None of the numbers in this table were measured. They are the maximum zone-centre phonon frequency without LO shift and lattice parameter c of 7 crystals of space group Cmc2_1, computed with PET-OMat-S+D3(BJ) in UPET 0.3.1.

| crystal | max. phonon at Γ, no LO shift (cm⁻¹) | c (Å) |
|---|---|---|
| GaIn2P3 | 362 | 6.647 |
| In2Te3 | 181 | 7.136 |
| In2BN3 | 847 | 5.022 |
| Zn2CdO3 | 518 | 5.393 |
| In2S3 | 346 | 6.375 |
| In2O3 | 609 | 5.424 |
| In2Se3 | 228 | 6.663 |

The maximum zone-centre phonon frequency without LO shift ranges from 181 cm⁻¹ for In2Te3 up to 847 cm⁻¹ for In2BN3. As a rule of thumb, the maximum zone-centre phonon frequency without LO shift runs against the lattice parameter c here. A crystal whose lattice parameter c is larger mostly has a maximum zone-centre phonon frequency without LO shift that is lower. Compare GaIn2P3 and In2S3: the lattice parameter c is larger for GaIn2P3 (6.647 Å, against 6.375 Å), while the maximum zone-centre phonon frequency without LO shift is higher (362 cm⁻¹, against 346 cm⁻¹).